The volume per atom and Young's modulus of 8 crystals of space group P31m were computed at the SevenNet-l3i5 level with SevenNet. The table below gives the results.

| crystal | volume per atom (Å³) | Young's modulus (GPa) |
|---|---|---|
| PtPb2 | 27.2 | 22.9 |
| Sc6AsN5 | 16.0 | 78.6 |
| SiSn5C6 | 15.1 | 189.3 |
| B6Sb3AsP2 | 14.9 | 191.1 |
| Si6SnC5 | 13.0 | 171.9 |
| Zr3Hf2NbC3N3 | 12.3 | 330.8 |
| Ta2NbSi9C12 | 11.3 | 237.5 |
| Si5SnC6 | 11.2 | 297.0 |

The volume per atom was largest for PtPb2, with 27.2 Å³, and smallest for Si5SnC6, with 11.2 Å³. Where the Young's modulus was higher, the volume per atom was usually smaller. SiSn5C6 (Young's modulus 189.3 GPa, volume per atom 15.1 Å³) and Si6SnC5 (Young's modulus 171.9 GPa, volume per atom 13.0 Å³) did not fit: the crystal with the higher Young's modulus had the larger volume per atom. Averaged over the 5 crystals that contain carbon, the volume per atom was 12.6 Å³, against 19.4 Å³ for the rest. Whether every crystal listed here can be synthesised was not established by the calculations. Some are known only as hypothetical structures.